## Poisson's ratio, shear modulus and bulk modulus of crystals that contain gallium

The table lists the Poisson's ratio, shear modulus and bulk modulus of 14 crystals that contain gallium, calculated with PET-OMat-S in UPET.

\begin{tabular}{lrrrr}
\hline
crystal & structure & Poisson's ratio & shear modulus (GPa) & bulk modulus (GPa) \\
\hline
AlGa2BN4 & P-42m & 0.23 & 139.9 & 209 \\
Sc3GaN4 & Pmmm & 0.23 & 126.3 & 192 \\
ScAl3Ga2N6 & P3m1 & 0.27 & 92.3 & 171 \\
MnGa2 & P4/mmm & 0.22 & 68.4 & 99 \\
Mn6GaInC2 & Fm-3m & 0.28 & 67.3 & 129 \\
Mn6GaInC2 & R-3m & 0.28 & 67.2 & 130 \\
GaInN2 & R-3m & 0.33 & 65.8 & 173 \\
AlGa2AsP2 & Imm2 & 0.24 & 45.2 & 72 \\
Al5GaAs3P3 & Pmm2 & 0.25 & 42.7 & 73 \\
GaNiCu & P3m1 & 0.37 & 37.6 & 129 \\
GaIn2P3 & P3m1 & 0.27 & 34.7 & 62 \\
Li2AlGa2Ge & P1 & 0.31 & 21.2 & 48 \\
GaAgHg2Se2S2 & Fmm2 & 0.35 & 16.6 & 49 \\
GaInAg2Te4 & Ama2 & 0.35 & 11.6 & 36 \\
\hline
\end{tabular}

In the table, GaNiCu has the highest Poisson's ratio, at 0.37, and MnGa2 has the lowest Poisson's ratio, at 0.22. A higher shear modulus generally goes with a lower Poisson's ratio. Compare GaInN2 with GaIn2P3: the shear modulus is 65.8 GPa and 34.7 GPa, so GaInN2 has the higher shear modulus. The Poisson's ratio of GaInN2 (0.33) is nevertheless higher than that of GaIn2P3 (0.27).